### Distance to the site's neighbours and maximum atomic spin moment of point defects in crystals that contain oxygen, computed values

The table below lists the distance to the site's neighbours and maximum atomic spin moment of 12 point defects in crystals that contain oxygen, all calculated with PBE in the unnamed plane-wave code.

| crystal | crystal structure | defect | mean distance to neighbours (Å) | max. spin moment of an atom (μB) |
|---|---|---|---|---|
| Li2PNO6 | R32 | 7.14% Pt | 2.3821 | 0.7 |
| Si2GeO6 | C2 | 16.7% N | 1.7795 | 0.5 |
| NaLiCr2O4 | P-1 | Pb-doped, cell of 32 atoms | 2.3164 | 2.4 |
| Mg2SiGeO6 | R3 | Al-doped, cell of 40 atoms | 1.9256 | 0.1 |
| SrFe2P4O14 | P-1 | Ti-doped, cell of 42 atoms | 1.9648 | 3.8 |
| ScFe2BiO6 | R3 | Ti-doped, cell of 40 atoms | 2.0143 | 3.7 |
| LiCoO2 | R-3m | Sn-doped, +2% biaxial strain in the (0001) plane, cell of 52 atoms | 2.0763 | 0.1 |
| TiV3O8 | Cmmm | N-doped, cell of 24 atoms | 1.8944 | 1.0 |
| AlGaO3 | R32 | 16.7% N | 2.0112 | 0.6 |
| Ba2NaOsO6 | Fm-3m | Rb-doped, cell of 40 atoms | 3.0375 | 0.0 |
| Ba2NbRuO6 | Fm-3m | Y-doped, cell of 40 atoms | 2.8027 | 0.5 |
| Mg3ZnO4 | R-3m | N-doped, cell of 72 atoms | 2.1551 | 0.6 |

No evident connection between the maximum atomic spin moment and the distance to the site's neighbours emerges from these data. The distance to the site's neighbours ranges from 1.7795 Å for Si2GeO6 with 16.7% N up to 3.0375 Å for Rb-doped Ba2NaOsO6.